### Computed Fermi velocity and density of states near the Fermi level of selected crystals of four elements

This file covers 14 crystals of four elements. Their Fermi velocity and density of states near the Fermi level are results of calculations with PBE in FLEUR, not measured values. All calculations start from structures previously relaxed with PBEsol.

| crystal | structure | mean Fermi velocity (×10⁵ m/s) | DOS within 0.2 eV of the Fermi level (states/eV per atom) |
|---|---|---|---|
| NiCuRuMo | F-43m | 2.198 | 1.1 |
| NiCuAuSn | F-43m | 7.120 | 0.5 |
| TiNiCuW | F-43m | 2.044 | 1.4 |
| AuPdSiSb | P3m1 | 8.359 | 0.4 |
| TiTaRuW | F-43m | 4.694 | 0.5 |
| MnFeNiPt | P2/m | 2.510 | 1.4 |
| TaMoCO | P3m1 | 3.810 | 0.5 |
| ZnNiCuAu | F-43m | 7.489 | 0.4 |
| HfNbCN | P4/mmm | 7.964 | 0.4 |
| ZnPbSeS | P4/mmm | 7.225 | 0.2 |
| MgZrInRu | P4mm | 4.148 | 0.5 |
| MgZrGaRu | F-43m | 4.415 | 0.6 |
| TiTaSiGe | Pmm2 | 4.958 | 0.6 |
| LaCdCuPt | F-43m | 6.005 | 0.5 |

In general, a higher Fermi velocity is accompanied by a lower density of states near the Fermi level, with some exceptions. The tendency does not hold for TiTaSiGe and TaMoCO. Although the Fermi velocity of TiTaSiGe is higher (4.958 ×10⁵ m/s compared with 3.810 ×10⁵ m/s), its density of states near the Fermi level, 0.6 states/eV per atom, is higher than that of TaMoCO, 0.5 states/eV per atom. A second departure from the tendency appears in the comparison of AuPdSiSb with ZnPbSeS. Here AuPdSiSb has the higher Fermi velocity (8.359 ×10⁵ m/s versus 7.225 ×10⁵ m/s), whereas its density of states near the Fermi level, 0.4 states/eV per atom, is higher than the 0.2 states/eV per atom computed for ZnPbSeS. Of the crystals listed, AuPdSiSb has the highest Fermi velocity (8.359 ×10⁵ m/s) and TiNiCuW the lowest (2.044 ×10⁵ m/s).